# Volume per atom and Drude plasma energy of elemental crystals

We report here the volume per atom and Drude plasma energy of 10 elemental crystals, as calculated at the PW91 level in SIESTA.

```json
[
  {"crystal": "Al", "structure": "fcc", "volume per atom (Å³)": 16.568, "Drude plasma energy (eV)": 12.515},
  {"crystal": "Ir", "structure": "fcc", "volume per atom (Å³)": 14.562, "Drude plasma energy (eV)": 10.509},
  {"crystal": "Si", "structure": "I4_1/amd", "volume per atom (Å³)": 15.673, "Drude plasma energy (eV)": 10.379},
  {"crystal": "Au", "structure": "fcc", "volume per atom (Å³)": 18.232, "Drude plasma energy (eV)": 8.897},
  {"crystal": "Pt", "structure": "fcc", "volume per atom (Å³)": 15.665, "Drude plasma energy (eV)": 8.473},
  {"crystal": "Cd", "structure": "hcp", "volume per atom (Å³)": 22.132, "Drude plasma energy (eV)": 8.186},
  {"crystal": "Na", "structure": "bcc", "volume per atom (Å³)": 36.486, "Drude plasma energy (eV)": 6.173},
  {"crystal": "Na", "structure": "hcp", "volume per atom (Å³)": 36.576, "Drude plasma energy (eV)": 6.173},
  {"crystal": "Na", "structure": "C2/m", "volume per atom (Å³)": 36.574, "Drude plasma energy (eV)": 6.143},
  {"crystal": "Bi", "structure": "R-3m", "volume per atom (Å³)": 36.942, "Drude plasma energy (eV)": 2.172}
]
```

At 36.942 Å³, the volume per atom of Bi is the largest in the set. The smallest value, 14.562 Å³, belongs to Ir. Broadly speaking, the volume per atom and the Drude plasma energy move in opposite directions: where the former is larger, the latter is usually lower. Al and Pt depart from this pattern: with 16.568 Å³ against 15.665 Å³, Al has the larger volume per atom, yet its Drude plasma energy of 12.515 eV is higher than the 8.473 eV found for Pt.